Crystals of four elements: mean nearest-neighbour distance, maximum zone-centre phonon frequency without LO shift and minimum optical phonon frequency

We have now calculated the mean nearest-neighbour distance, maximum zone-centre phonon frequency without LO shift and minimum optical phonon frequency for 15 crystals of four elements, using PET-OMAD-S in UPET, and the results are collected in the table.

```
crystal     structure  mean nearest-neighbour distance (Å)  max. phonon at Γ, no LO shift (cm⁻¹)  min. optical phonon at Γ (cm⁻¹)
Cu3Ag3AsN        Pmmm                                2.110                                865.77                             -251
MgGe2SeS2      I4/mmm                                2.675                                227.74                              -87
Li2PbBiN         P4mm                                2.340                                570.69                              -82
Pb4Te2SeS        Pmm2                                3.035                                164.63                              -64
BaNaInP2        P-4m2                                2.972                                274.93                              -58
Cs2InCuCl6      P-3m1                                2.741                                270.37                              -47
Nb3Au2TeS6      P-62m                                2.425                                445.19                              -32
BeCd2Te2Se       P3m1                                2.572                                470.71                               27
MgPb2SeS2      I4/mmm                                2.721                                263.73                               33
La3Si2N3O4      I-4m2                                2.118                                916.59                               42
NbGaGeC           R3m                                2.128                                629.94                               45
TiTaNbRu3        Pmm2                                2.664                                290.00                               66
Ba2ZnTeO6       Fm-3m                                2.186                                662.75                               78
LiBe2SiGe      P4/nmm                                2.361                                665.13                               87
ScVSiGe        Pmc2_1                                2.506                                425.33                              114
```

The mean nearest-neighbour distance ranges from 2.110 Å for Cu3Ag3AsN up to 3.035 Å for Pb4Te2SeS. As a rough rule here, the higher the maximum zone-centre phonon frequency without LO shift, the smaller the mean nearest-neighbour distance.

A case that breaks the pattern is BaNaInP2 next to MgGe2SeS2. Its maximum zone-centre phonon frequency without LO shift is higher, 274.93 cm⁻¹ compared with 227.74 cm⁻¹, and still its mean nearest-neighbour distance is larger, 2.972 Å compared with 2.675 Å. A further exception is LiBe2SiGe compared with NbGaGeC. Although the maximum zone-centre phonon frequency without LO shift of LiBe2SiGe is higher (665.13 cm⁻¹ versus 629.94 cm⁻¹), its mean nearest-neighbour distance is larger (2.361 Å versus 2.128 Å). In the table above, a negative frequency stands for an imaginary one. Any imaginary frequency means the structure is not stable in this form.